CP2K 2026.2 was used to calculate the effective electron mass and band gap of 6 crystals that contain silicon with LDA, and the results were entered in the table. Structural relaxation had been carried out earlier with a different method, PBE. The mean atomic mass came from the formula alone and needed no calculation.

| crystal | mean atomic mass (u) | electron mass (mₑ) | band gap (eV) |
|---|---|---|---|
| RbInSiO4 (P6_3) | 41.8 | 0.475 | 2.58 |
| Si4PbC5 (R3m) | 38.0 | 0.374 | 0.41 |
| Zr3Si5C8 (P3m1) | 31.9 | 0.854 | 0.73 |
| RbScSiO4 (P6_3) | 31.8 | 0.516 | 4.00 |
| RbAlSiO4 (P6_3) | 29.2 | 0.456 | 4.25 |
| Si2GeN4 (Cc) | 26.4 | 0.610 | 3.31 |

No crystal in the table exceeded RbAlSiO4 in band gap, which came to 4.25 eV, and none fell below Si4PbC5, at 0.41 eV. The table showed a tendency for crystals of higher mean atomic mass to have a smaller band gap. Not every crystal followed this tendency. RbInSiO4, with a mean atomic mass of 41.8 u, had a higher mean atomic mass than Si4PbC5 (38.0 u), yet its band gap of 2.58 eV was larger than the 0.41 eV of Si4PbC5. Although the mean atomic mass of Zr3Si5C8 (31.9 u) was close to that of RbScSiO4 (31.8 u), the band gap differed markedly between them, 0.73 eV against 4.00 eV.